Comparison of volume per atom and minimum direct gap across crystals of space group R-3m that contain oxygen

For 9 crystals of space group R-3m that contain oxygen, the volume per atom and minimum direct gap were calculated with WC, using SIESTA 5.4.2, and the results are collected in the following table. The mean atomic mass is not a result of the calculations but follows directly from the chemical formula.

```
crystal     volume per atom (Å³)  minimum direct gap (eV)  mean atomic mass (u)
CdHgO2                      16.3                    0.216                 86.25
NaBiO2                      15.3                    1.442                 65.99
InAgO2                      14.9                    0.893                 63.67
MgSnO2                      12.8                    1.219                 43.75
RhAgO2                      12.7                    0.612                 60.69
AlAgO2                      11.1                    2.889                 41.71
ScZn2Al3O8                  10.1                    3.665                 27.48
AlCuO2                       9.9                    2.634                 30.63
MgO                          9.6                    3.860                 20.15
```

The minimum direct gap ranges from 0.216 eV for CdHgO2 to 3.860 eV for MgO. If the crystals are compared pairwise, the one with the larger minimum direct gap mostly has the lower mean atomic mass. An exception to this is found in NaBiO2 and RhAgO2. The minimum direct gap of NaBiO2 is larger (1.442 eV against 0.612 eV), yet its mean atomic mass is higher, at 65.99 u compared with 60.69 u. The table may be divided into the 3 crystals that contain aluminium and the others. The mean minimum direct gap is 3.063 eV in the first group and 1.374 eV in the second.